We calculated the minimum optical phonon frequency, density, lattice thermal conductivity at 300 K and band gap of 9 crystals that contain cadmium with PBEsol, using the unnamed code, and collected the results in the table below.

| crystal | structure | min. optical phonon at Γ (cm⁻¹) | density (g/cm³) | lattice thermal conductivity at 300 K (W/(m K)) | band gap (eV) |
|---|---|---|---|---|---|
| Cd4HgTe3Se2 | R3m | 18 | 6.221 | 1.9 | 0.00 |
| ZnCd5Te6 | P3m1 | 19 | 5.822 | 4.1 | 0.63 |
| Mg5CdS6 | C2/m | 100 | 3.308 | 4.7 | 1.98 |
| Cd3Te2Se | Imm2 | 35 | 5.801 | 4.8 | 0.47 |
| CdCu2GeTe4 | I-42m | 41 | 6.110 | 5.7 | 0.00 |
| Zn3CdTe4 | Pmm2 | 38 | 5.790 | 7.5 | 1.00 |
| Zn2CdSe3 | Imm2 | 49 | 5.509 | 7.6 | 0.87 |
| ZnCd2SeS2 | Imm2 | 52 | 5.037 | 9.7 | 1.03 |
| Zn3CdO4 | P-4m2 | 63 | 6.077 | 14.9 | 0.19 |

In general, a larger band gap went together with a lower density, although not in every case. The tendency did not hold for ZnCd5Te6 compared with Cd3Te2Se: with a larger band gap (0.63 eV against 0.47 eV), ZnCd5Te6 had a higher density, 5.822 g/cm³ against 5.801 g/cm³. For the 5 crystals that contain tellurium, the mean density came to 5.949 g/cm³. For the remaining crystals it came to 4.983 g/cm³.